The elastic constant C33 and Young's modulus of crystals of three elements, calculated

Listed below are 15 crystals of three elements with their elastic constant C33 and Young's modulus. All values were calculated with PET-OMat-S, using UPET.

```
crystal	structure	C33 (GPa)	Young's modulus (GPa)
NiCuSn3	P3m1	74.2	26.22
Ga2HgSe4	I-4	47.1	46.18
SiGe2Pb3	P3m1	79.8	59.90
PbSnS2	P4/mmm	130.2	68.01
MgCu3O4	P3m1	193.8	76.85
Al2In3P5	R3m	133.5	91.06
AlGa4As5	R3m	126.4	96.05
Ru4Ge3Pb	R3	224.8	149.58
TaMnC	I-4m2	98.0	157.73
HfSi3C4	P3m1	411.6	164.91
Rh4SiAs	R-3m	243.8	172.97
Nb2Ni3Ag	R-3m	266.2	181.37
AlRhRu	I4mm	226.9	213.38
Zr2Ta3N5	I4/mmm	438.5	216.20
Al2GaN3	I4/mmm	377.7	417.27
```

The lowest Young's modulus is that of NiCuSn3, 26.22 GPa. The highest is that of Al2GaN3, 417.27 GPa. As a rule, though with exceptions, a crystal with a higher Young's modulus here also has a higher elastic constant C33. TaMnC goes against this. Its Young's modulus is higher than that of MgCu3O4 (157.73 GPa against 76.85 GPa), yet its elastic constant C33 is lower (98.0 GPa against 193.8 GPa). For AlRhRu and Zr2Ta3N5 the Young's modulus is nearly equal, 213.38 GPa against 216.20 GPa, whilst the elastic constant C33 is 226.9 GPa against 438.5 GPa.